Each row of the table is one of 9 crystals of space group R3m, with its maximum zone-centre phonon frequency without LO shift and minimum optical phonon frequency as obtained from WC calculations in SIESTA.

| crystal | max. phonon at Γ, no LO shift (cm⁻¹) | min. optical phonon at Γ (cm⁻¹) |
|---|---|---|
| GaCuSeO | 366.7 | -55.0 |
| ZnCdTe2 | 181.6 | 27.2 |
| CuSbSeO | 287.0 | 41.6 |
| In2AsP | 303.2 | 45.8 |
| SnPbSeS | 188.3 | 61.9 |
| YInN2 | 554.3 | 81.4 |
| InBP2 | 720.8 | 83.1 |
| GaInN2 | 633.5 | 96.6 |
| MgZnO2 | 550.6 | 112.8 |

At 720.8 cm⁻¹, the maximum zone-centre phonon frequency without LO shift of InBP2 is the highest in this set, while ZnCdTe2 has the lowest maximum zone-centre phonon frequency without LO shift, 181.6 cm⁻¹. In this table, a higher maximum zone-centre phonon frequency without LO shift mostly goes along with a higher minimum optical phonon frequency. One exception is GaCuSeO compared with SnPbSeS: its maximum zone-centre phonon frequency without LO shift is higher, 366.7 cm⁻¹ against 188.3 cm⁻¹, but its minimum optical phonon frequency of -55.0 cm⁻¹ is lower than the 61.9 cm⁻¹ of SnPbSeS. Among the crystals, 4 contain indium. Their mean maximum zone-centre phonon frequency without LO shift is 552.9 cm⁻¹, compared with 314.8 cm⁻¹ for the remaining ones. In the phonon table, a negative frequency stands for an imaginary one. An imaginary frequency means that the structure is not stable in this form. Calculations of this kind do not show whether all of these crystals can be made, and some of them exist only on paper.